## Survey of crystals of space group Pm-3m that contain bromine: heat capacity at 300 K, Grüneisen parameter and lattice parameter a

Below are 6 crystals of space group Pm-3m that contain bromine with their heat capacity at 300 K, Grüneisen parameter and lattice parameter a. Every value comes from a PET-OMAD-S calculation in UPET.

| crystal | isobaric heat capacity at 300 K (J/(K·mol of atoms)) | Grüneisen parameter at 300 K | a (Å) |
|---|---|---|---|
| LiAg3Br4 | 26 | 2.31 | 5.646 |
| Rb4BrCl3 | 26 | 1.68 | 6.628 |
| K4Br3Cl | 26 | 1.68 | 6.482 |
| K4BrCl3 | 26 | 1.66 | 6.329 |
| Na4BrCl3 | 26 | 1.71 | 5.700 |
| Li4BrCl3 | 25 | 1.75 | 5.165 |

The largest lattice parameter a belongs to Rb4BrCl3 (6.628 Å), the smallest lattice parameter a to Li4BrCl3 (5.165 Å). In general, the lattice parameter a is smaller where the Grüneisen parameter is larger, though not in every case.

The tendency does not hold for Rb4BrCl3 and K4BrCl3. The Grüneisen parameter of Rb4BrCl3 is larger (1.68 against 1.66), but its lattice parameter a is larger (6.628 Å against 6.329 Å). The series Li4BrCl3 5.165 Å, Na4BrCl3 5.700 Å, K4BrCl3 6.329 Å, Rb4BrCl3 6.628 Å replaces one element by the next one down its group. The lattice parameter a increases at every step.